Volume per atom, elastic constant C11 and elastic constant C12 across crystals of space group P-6m2 that contain nickel, calculated values

For 13 crystals of space group P-6m2 that contain nickel I calculated the volume per atom, elastic constant C11 and elastic constant C12 with MACE-MPA-0 in MACE. The results are in the table that follows.

| crystal | volume per atom (Å³) | C11 (GPa) | C12 (GPa) |
|---|---|---|---|
| Ni3Cu3Sn2 | 13.64 | 186 | 93.6 |
| Al6CoNi | 14.01 | 175 | 150.5 |
| NiAgRu6 | 13.80 | 439 | 194.4 |
| Al2Ni7Si2 | 12.04 | 278 | 179.5 |
| InNiSn2 | 23.00 | 82 | 50.0 |
| Ni2Ir2SiGe | 12.65 | 359 | 270.6 |
| Ni6WMo | 11.97 | 330 | 145.9 |
| Al5Ni4Cu | 12.62 | 177 | 85.2 |
| Ni3Au3Sn2 | 16.59 | 101 | 101.7 |
| Ni3Ag3Sn2 | 16.13 | 132 | 77.3 |
| Ni3Pd | 12.23 | 314 | 163.2 |
| Y2Fe2Ni6CuPt | 14.56 | 230 | 109.0 |
| AlCo2Ni | 11.61 | 270 | 126.9 |

- Crystals with a higher elastic constant C11 tend to have a higher elastic constant C12 as well, though not in every case.
- Not every crystal fits. Compared with Al6CoNi, Y2Fe2Ni6CuPt has a higher elastic constant C11 (230 GPa versus 175 GPa) but a lower elastic constant C12 (109.0 GPa versus 150.5 GPa).
- Ni2Ir2SiGe has the highest elastic constant C12 in the table, at 270.6 GPa, and InNiSn2 the lowest elastic constant C12, at 50.0 GPa.